### Calculated ionisation energy, band gap and electron affinity, films with (11-20) faces

We calculate ionisation energy, band gap and electron affinity for 14 films with (11-20) faces with PBEsol+D3(BJ), running GPAW, and list the results below. Before these calculations, another method, PBE, relaxes the crystal structures.

| crystal | crystal structure | film | ionisation energy (eV) | band gap (eV) | electron affinity (eV) |
|---|---|---|---|---|---|
| AlH3(11-20) | R-3c | 9.0 Å | 6.50 | 1.8 | 4.7 |
| GaP(11-20) | wurtzite | 5.8 Å | 5.67 | 1.1 | 4.5 |
| Sb(11-20) | R-3m | 6.6 Å | 4.62 | 0.3 | 4.3 |
| Al2SbAs(11-20) | R3m | 8.5 Å | 5.10 | 0.9 | 4.2 |
| In2SbAs(11-20) | P3m1 | 9.0 Å | 4.94 | 0.9 | 4.1 |
| GaAlN2(11-20) | P3m1 | 4.8 Å | 5.52 | 1.5 | 4.0 |
| GaInSb2(11-20) | P3m1 | 9.1 Å | 4.82 | 0.9 | 3.9 |
| ZnCdTe2(11-20) | R3m | 9.0 Å | 5.34 | 1.5 | 3.9 |
| Cd3TeSeS(11-20) | P3m1 | 4.4 Å | 5.76 | 1.9 | 3.8 |
| ZnCdSeS(11-20) | P3m1 | 4.1 Å | 6.17 | 2.5 | 3.7 |
| MgZnSeS(11-20) | P3m1 | 8.1 Å | 6.20 | 2.5 | 3.7 |
| HgGeAsN(11-20) | P3m1 | 3.9 Å | 5.19 | 1.6 | 3.6 |
| LiCuCl2(11-20) | P3m1 | 3.9 Å | 4.36 | 2.3 | 2.1 |
| Cs2HF(11-20) | R-3m | 6.6 Å | 3.13 | 2.4 | 0.8 |

We split the table: 4 crystals contain antimony and average 0.8 eV for the band gap, the remaining ones 1.9 eV. The table shows the electron affinity mostly running against the band gap: larger band gap, smaller electron affinity. AlH3(11-20) and GaInSb2(11-20) do not fit the tendency. With the larger band gap (1.8 eV against 0.9 eV), AlH3(11-20) still has the larger electron affinity (4.7 eV against 3.9 eV).